Table of yttrium vacancies with maximum shift of a host atom and outward shift of the neighbours

Below are maximum shift of a host atom and outward shift of the neighbours for 13 yttrium vacancies. All numbers come from our own PBE calculations in Quantum ESPRESSO.

```json
[
  {"crystal": "YAl2N3", "crystal structure": "P-3m1", "defect": "Y vacancy, cell of 23 atoms", "max. shift of a host atom (Å)": 0.096, "mean outward shift of neighbours (Å)": 0.08},
  {"crystal": "YSc2AlN4", "crystal structure": "P2", "defect": "Y vacancy (site 1 of 2), cell of 31 atoms", "max. shift of a host atom (Å)": 0.228, "mean outward shift of neighbours (Å)": 0.09},
  {"crystal": "YSc3Al2N6", "crystal structure": "P3m1", "defect": "Y vacancy, cell of 47 atoms", "max. shift of a host atom (Å)": 0.108, "mean outward shift of neighbours (Å)": 0.09},
  {"crystal": "YSc2InN4", "crystal structure": "R3m", "defect": "Y vacancy, cell of 31 atoms", "max. shift of a host atom (Å)": 0.157, "mean outward shift of neighbours (Å)": 0.13},
  {"crystal": "LaYO3", "crystal structure": "P3m1", "defect": "Y vacancy (site 2 of 3), cell of 44 atoms", "max. shift of a host atom (Å)": 0.986, "mean outward shift of neighbours (Å)": 0.34},
  {"crystal": "Na3CaYSe4", "crystal structure": "P-43m", "defect": "Y vacancy, cell of 35 atoms", "max. shift of a host atom (Å)": 0.692, "mean outward shift of neighbours (Å)": 0.69},
  {"crystal": "YN", "crystal structure": "rock salt", "defect": "Y vacancy, cell of 31 atoms", "max. shift of a host atom (Å)": 0.173, "mean outward shift of neighbours (Å)": 0.17},
  {"crystal": "LaYAl2O6", "crystal structure": "R32", "defect": "Y vacancy, cell of 39 atoms", "max. shift of a host atom (Å)": 0.235, "mean outward shift of neighbours (Å)": 0.23},
  {"crystal": "Y2MgTe4", "crystal structure": "P-6m2", "defect": "Y vacancy, cell of 27 atoms", "max. shift of a host atom (Å)": 0.214, "mean outward shift of neighbours (Å)": -0.04},
  {"crystal": "Y3Sc4InN8", "crystal structure": "Pm", "defect": "Y vacancy (site 3 of 3), cell of 31 atoms", "max. shift of a host atom (Å)": 0.152, "mean outward shift of neighbours (Å)": 0.12},
  {"crystal": "YSc2N3", "crystal structure": "C2/m", "defect": "Y vacancy, cell of 23 atoms", "max. shift of a host atom (Å)": 0.131, "mean outward shift of neighbours (Å)": 0.10},
  {"crystal": "YBi", "crystal structure": "rock salt", "defect": "Y vacancy, cell of 31 atoms", "max. shift of a host atom (Å)": 0.058, "mean outward shift of neighbours (Å)": -0.06},
  {"crystal": "YB2", "crystal structure": "P6/mmm", "defect": "Y vacancy, cell of 23 atoms", "max. shift of a host atom (Å)": 0.037, "mean outward shift of neighbours (Å)": 0.00}
]
```

For the outward shift of the neighbours, the Y vacancy in Na3CaYSe4 leads the table with 0.69 Å, and the Y vacancy in YBi comes last with -0.06 Å. The maximum shift of a host atom and the outward shift of the neighbours tend to rise together here: a larger maximum shift of a host atom usually comes with a larger outward shift of the neighbours. Compare the Y vacancy in Y2MgTe4 with the Y vacancy in YSc2N3: the maximum shift of a host atom of the Y vacancy in Y2MgTe4 is larger (0.214 Å against 0.131 Å), and still its outward shift of the neighbours is smaller, at -0.04 Å against 0.10 Å.